For 17 silicon vacancies in crystals that contain silicon, we report the defect formation energy and maximum shift of a host atom as obtained from calculations with SevenNet-0, run in SevenNet.

| crystal | crystal structure | defect | defect formation energy (eV) | max. shift of a host atom (Å) |
|---|---|---|---|---|
| PdPt3Si4 | Pm | Si vacancy (site 2 of 4), cell of 31 atoms | 0.54 | 0.11 |
| Si4GeSn3 | Cm | Si vacancy (site 2 of 3), cell of 31 atoms | 0.96 | 0.37 |
| SiGe5 | P3m1 | Si vacancy, cell of 23 atoms | 0.99 | 1.96 |
| HfTi2TaSi8 | Pm | Si vacancy (site 4 of 8), cell of 23 atoms | 1.09 | 0.27 |
| CoPt3Si4 | Pm | Si vacancy (next to 1 Co and 5 Pt), cell of 31 atoms | 1.14 | 0.18 |
| Si5Ge7 | Cm | Si vacancy (site 1 of 5), cell of 35 atoms | 1.45 | 0.32 |
| SiGe | Pmma | Si vacancy, −1.2% biaxial strain in the (100) plane, cell of 31 atoms | 1.58 | 0.38 |
| Si9Ge5 | C2 | Si vacancy (site 2 of 5), cell of 27 atoms | 1.89 | 0.28 |
| Sr2Ni2SiGe | Pmm2 | Si vacancy, cell of 23 atoms | 1.97 | 0.34 |
| VPtSi | half-Heusler | Si vacancy, cell of 23 atoms | 2.44 | 0.02 |
| CaMnSi | P4/nmm | Si vacancy, cell of 23 atoms | 2.65 | 0.12 |
| MoSiC2 | P3m1 | Si vacancy (site 1 of 2), cell of 31 atoms | 7.43 | 0.33 |
| SiC | P3m1 | Si vacancy (site 2 of 5), cell of 39 atoms | 8.06 | 0.17 |
| Si2GeN4 | P2_1/m | Si vacancy (site 2 of 2), cell of 27 atoms | 11.02 | 0.32 |
| Si5GeN8 | Pm | Si vacancy (site 2 of 5), cell of 27 atoms | 11.02 | 0.11 |
| Si2N2O | Cmc2_1 | Si vacancy, cell of 29 atoms | 12.65 | 0.32 |
| HfTiSi2O8 | P3 | Si vacancy (site 2 of 2), cell of 35 atoms | 13.77 | 2.63 |

The maximum shifts of a host atom do not follow the defect formation energies in any clear way across this set. The maximum shift of a host atom is largest for the Si vacancy in HfTiSi2O8, with 2.63 Å, and smallest for the Si vacancy in VPtSi, with 0.02 Å.

All defects are neutral, and their energies refer to atoms exchanged with the pure elements.